### Table of density of states near the Fermi level, formation energy and mean nearest-neighbour distance for crystals that contain rhenium

This table covers 7 crystals that contain rhenium. For each crystal it gives the density of states near the Fermi level, formation energy and mean nearest-neighbour distance. The values come from calculations with PBE, run in the unnamed code.

```
crystal            DOS within 0.2 eV of the Fermi level (states/eV per atom)  formation energy (eV/atom)  mean nearest-neighbour distance (Å)
Sr2MgReS6 (I4/m)                                                       0.433                      -1.066                                 2.52
Sr2MgReS6 (Fm-3m)                                                      0.659                      -0.989                                 2.57
Re3B (Cmcm)                                                            0.569                      -0.205                                 2.23
Mn5Pt2Re (P4/mmm)                                                      0.760                      -0.156                                 2.63
CoRe2Si (F-43m)                                                        0.619                       0.079                                 2.59
GaTlCo4Re2 (R-3m)                                                      0.964                       0.364                                 2.46
AgRe (CsCl type)                                                       0.975                       1.223                                 2.74
```

Among these crystals, the density of states near the Fermi level is highest for AgRe (0.975 states/eV per atom). It is lowest for Sr2MgReS6 (I4/m) (0.433 states/eV per atom). Crystals with a higher formation energy mostly have a higher density of states near the Fermi level as well. Re3B and Sr2MgReS6 (Fm-3m) form an exception. Re3B has the higher formation energy of the two, with -0.205 eV/atom against -0.989 eV/atom. Its density of states near the Fermi level, however, is lower, with 0.569 states/eV per atom against 0.659 states/eV per atom.